The values in the table come from LAK calculations in VASP 6.6.1 and give the effective hole mass and mean nearest-neighbour distance of 13 crystals that contain oxygen.

```
crystal            structure  hole mass (mₑ)  mean nearest-neighbour distance (Å)
CaPbO3                I4/mcm             1.3                               2.2307
HfSnO4                  R-3m             1.1                               2.1882
BaZrO3      cubic perovskite             1.3                               2.2955
Ca2ZrO4               I4/mmm             1.4                               2.1056
Zr2SiGeO8               Imm2             1.8                               1.8611
HfGeO4                  Cmmm             1.7                               1.9388
La2ScBiO6              Fm-3m             0.6                               2.2633
Zr2HfTiO8                P-1             2.2                               2.0301
Ge2O3                 P2_1/c             1.7                               1.9153
BaSrZrHfO6             F-43m             1.3                               2.2588
ZrHfO4                P2_1/c             2.0                               2.0949
KScHf2O6               I-42m             1.3                               2.1551
GeSnO4               P-42_1m             1.5                               1.9370
```

The mean nearest-neighbour distance and the effective hole mass largely run against each other: a larger mean nearest-neighbour distance usually comes with a smaller effective hole mass. The tendency does not hold for Zr2HfTiO8 and Ge2O3. With 2.0301 Å against 1.9153 Å, Zr2HfTiO8 has the larger mean nearest-neighbour distance, yet its effective hole mass is larger: 2.2 mₑ against 1.7 mₑ. The effective hole mass is largest for Zr2HfTiO8, at 2.2 mₑ, and smallest for La2ScBiO6, at 0.6 mₑ. La2ScBiO6 and BaSrZrHfO6 have nearly the same mean nearest-neighbour distance, 2.2633 Å and 2.2588 Å, but their effective hole mass differs clearly: 0.6 mₑ against 1.3 mₑ.

These results say nothing about whether each crystal can actually be synthesised. Some exist only as computed structures.